The maximum atomic spin moment and density of states near the Fermi level shown here were calculated for 10 films with (010) faces with the unnamed code at the PBE level.

| crystal | crystal structure | film | max. spin moment of an atom (μB) | DOS within 0.2 eV of the Fermi level (states/eV per atom) |
|---|---|---|---|---|
| Al6CoIr5(010) | Cmmm | 12.7 Å | 0.24 | 0.3 |
| ZrHf2TiSi4(010) | – | 11 Å, Ti at the surface | 0.49 | 0.6 |
| TiRuO4(010) | Cmmm | 10.0 Å | 0.85 | 0.5 |
| ZrVW2Si4(010) | – | 10 Å, V at the surface | 1.18 | 0.9 |
| Fe3Co2B5(010) | – | 7 Å, Co at the surface | 1.31 | 0.8 |
| FeB(010) | – | 7 Å, Fe at the surface | 1.60 | 0.9 |
| FeCoB2(010) | P2_1/m | 6.0 Å | 1.86 | 0.7 |
| Mn2WB4(010) | Immm | 4.6 Å | 2.44 | 0.6 |
| Fe5Co(010) | Cmmm | 4.0 Å | 2.72 | 1.1 |
| MnFe2Co(010) | Imm2 | 6.0 Å | 3.21 | 1.3 |

- The largest maximum atomic spin moment belongs to MnFe2Co(010) with 3.21 μB, the smallest maximum atomic spin moment to Al6CoIr5(010) with 0.24 μB.
- Most crystals with a higher density of states near the Fermi level also have a larger maximum atomic spin moment, with some exceptions.
- The trend does not always hold. ZrVW2Si4(010) has a higher density of states near the Fermi level than Mn2WB4(010) (0.9 states/eV per atom against 0.6 states/eV per atom), yet its maximum atomic spin moment is smaller: 1.18 μB compared with 2.44 μB.
- Averaged over the 5 crystals that contain iron, the maximum atomic spin moment is 2.14 μB. For the remaining crystals it is 1.04 μB.